Computed minimum direct gaps for a set of crystals of space group P-3m1

The minimum direct gaps given below for 9 crystals of space group P-3m1 were obtained from r2SCAN+D4 calculations performed with VASP 6.6.1. The atomic positions and cell parameters used were those obtained from a previous PBE+D3(BJ) relaxation. We note that the mean atomic mass follows from the composition and was not computed.

| crystal | minimum direct gap (eV) | mean atomic mass (u) |
|---|---|---|
| MgH2O2 | 5.141 | 11.66 |
| ZnAl2SiO6 | 1.124 | 24.34 |
| Al2Se3 | 1.473 | 58.18 |
| GaInS2 | 1.443 | 62.17 |
| In2S3 | 1.407 | 65.16 |
| Sb2S3 | 0.514 | 67.94 |
| Cd3SeS2 | 0.945 | 80.05 |
| In2SeS | 0.940 | 85.17 |
| Ga2TeSe | 0.671 | 86.50 |

MgH2O2 shows the largest minimum direct gap of all entries, 5.141 eV. At the other end of the range lies Sb2S3, with 0.514 eV. There is a general tendency for the mean atomic mass to decrease as the minimum direct gap increases. GaInS2 and ZnAl2SiO6 depart from this trend: GaInS2 has the larger minimum direct gap (1.443 eV against 1.124 eV), yet its mean atomic mass is higher (62.17 u against 24.34 u).